We ran SevenNet-l3i5 calculations in SevenNet 0.13.0 for 9 crystals that contain bismuth and report their bulk modulus and mean nearest-neighbour distance in the following table. The calculations do not establish that all of these crystals can be made, and a few of them exist only on paper.

| crystal | bulk modulus (GPa) | mean nearest-neighbour distance (Å) |
|---|---|---|
| AgBiO2 (R-3m) | 90.9 | 2.17 |
| Ga2InBiO6 (R-3) | 147.7 | 2.04 |
| HgBiO2 (P6_3/mmc) | 79.0 | 2.40 |
| Bi5SbAs6 (Cm) | 26.0 | 2.72 |
| ScTi2BiO6 (R3) | 143.2 | 2.05 |
| YBiSeO2 (Cmcm) | 77.6 | 2.49 |
| NbBiO5 (Cc) | 85.6 | 1.98 |
| Sc2RuBiO6 (R3) | 142.4 | 2.09 |
| CaMg2Bi2 (P-3m1) | 35.4 | 3.02 |

- CaMg2Bi2 has the largest mean nearest-neighbour distance in the table, 3.02 Å, and NbBiO5 the smallest, 1.98 Å.
- In most cases, the crystal with the higher bulk modulus has the smaller mean nearest-neighbour distance.
- Against the tendency, the mean nearest-neighbour distance of ScTi2BiO6 is larger than that of NbBiO5 (2.05 Å against 1.98 Å), even though ScTi2BiO6 has the higher bulk modulus (143.2 GPa against 85.6 GPa).